Worked example on point defects in crystals that contain oxygen: maximum gap near the Fermi level, outward shift of the neighbours and maximum shift of a host atom

In the table, 6 point defects in crystals that contain oxygen appear with their maximum gap near the Fermi level, outward shift of the neighbours and maximum shift of a host atom. Each value was calculated with PBEsol in VASP 6.6.1.

| crystal | crystal structure | defect | max. gap near the Fermi level (eV) | mean outward shift of neighbours (Å) | max. shift of a host atom (Å) |
|---|---|---|---|---|---|
| HfSi2SnO8 | I-4m2 | O vacancy (2-fold site), cell of 35 atoms | 1.1 | -0.3 | 0.3 |
| Zr2HfSiO8 | I-4 | Si-on-Zr antisite (8-fold site), cell of 24 atoms | 3.2 | -0.1 | 0.9 |
| HfTiGe2O8 | Immm | O vacancy (next to 2 Ge and 1 Ti), cell of 35 atoms | 0.6 | 0.1 | 0.2 |
| Cu2O | P4_2/nnm | O vacancy, +0.8% biaxial strain in the (001) plane, cell of 23 atoms | 0.9 | -0.3 | 0.3 |
| Mg2TiO4 | Imma | Mg vacancy (4-fold site), cell of 27 atoms | 2.0 | 0.1 | 0.2 |
| BaSrO2 | C2/m | Sr-on-Ba antisite, −3.6% biaxial strain in the (11-20) plane, cell of 36 atoms | 2.3 | -0.1 | 0.1 |

At one end of the range stood the Si-on-Zr antisite in Zr2HfSiO8, with a maximum gap near the Fermi level of 3.2 eV, the largest maximum gap near the Fermi level in the table. At the other end stood the O vacancy in HfTiGe2O8, with 0.6 eV. Sorting the crystals by maximum shift of a host atom left their maximum gap near the Fermi level values in no recognisable order.